### Crystals that contain sodium: calculated Debye temperature and band gap

For 10 crystals that contain sodium, the Debye temperature and band gap were calculated with LDA, using SIESTA. The results are given in the table below.

| crystal | structure | elastic Debye temperature (K) | band gap (eV) |
|---|---|---|---|
| NaLi5P2 | P3m1 | 578.34 | 0.80 |
| NaTaO2 | P6_3/mmc | 555.95 | 1.50 |
| NaGe2 | CdI2 type | 246.24 | 0.00 |
| NaLi2Sb | P6_3mc | 302.97 | 0.76 |
| NaLiBr2 | P4/mmm | 258.69 | 4.54 |
| NaAuSe | P6_3/mmc | 164.91 | 0.00 |
| NaLi2Pb | Heusler | 235.09 | 0.00 |
| NaLi5As2 | P3m1 | 427.64 | 0.76 |
| NaBiO3 | R3c | 387.21 | 0.53 |
| Na3As | P6_3/mmc | 291.17 | 0.18 |

As a general tendency, the Debye temperature is higher where the band gap is larger. The tendency does not hold for every pair. For NaLiBr2, the band gap is larger than for NaLi5As2 (4.54 eV and 0.76 eV), but the Debye temperature is lower (258.69 K and 427.64 K). The Debye temperature ranges from 164.91 K for NaAuSe to 578.34 K for NaLi5P2.